The maximum atomic spin moment and gap between filled and empty levels of 9 point defects in crystals that contain bismuth were computed with PBE in CP2K. The table collects the results. All structures were first relaxed with PBEsol.

<table>
<tr><th>crystal</th><th>crystal structure</th><th>defect</th><th>max. spin moment of an atom (μB)</th><th>gap between filled and empty levels (eV)</th></tr>
<tr><td>LaFeBi2O6</td><td>R3</td><td>Fe-on-Bi antisite (site 1 of 2), cell of 30 atoms</td><td>4.143</td><td>0.739</td></tr>
<tr><td>AlFeBi2O6</td><td>R3</td><td>Sc-doped, cell of 40 atoms</td><td>4.140</td><td>1.132</td></tr>
<tr><td>BiFeO3</td><td>R3c</td><td>Mn-doped, cell of 30 atoms</td><td>3.888</td><td>0.143</td></tr>
<tr><td>Na3BiO4</td><td>Cmmm</td><td>6.25% N, −0.8% biaxial strain in the (001) plane</td><td>0.906</td><td>0.676</td></tr>
<tr><td>AlBiO3</td><td>R3c</td><td>Cd-doped, cell of 40 atoms</td><td>0.204</td><td>0.171</td></tr>
<tr><td>Ag2BiO3</td><td>Pc</td><td>Bi vacancy (site 2 of 2), cell of 23 atoms</td><td>0.180</td><td>0.000</td></tr>
<tr><td>Bi2Te3</td><td>–</td><td>7.14% Si, sheet</td><td>0.157</td><td>0.089</td></tr>
<tr><td>GeBi2Te4</td><td>–</td><td>Cd-doped, sheet, cell of 28 atoms</td><td>0.111</td><td>0.000</td></tr>
<tr><td>Ru2BiAsO6</td><td>R3</td><td>Ni-doped, cell of 30 atoms</td><td>0.000</td><td>0.000</td></tr>
</table>

In general, a larger maximum atomic spin moment goes with a larger gap between filled and empty levels, with some exceptions. The tendency does not hold for the Fe-on-Bi antisite in LaFeBi2O6 and Sc-doped AlFeBi2O6. Although the maximum atomic spin moment of the Fe-on-Bi antisite in LaFeBi2O6 is larger (4.143 μB against 4.140 μB), its gap between filled and empty levels is smaller (0.739 eV against 1.132 eV). For the 3 crystals that contain iron, the mean gap between filled and empty levels is 0.671 eV, against 0.156 eV for the rest.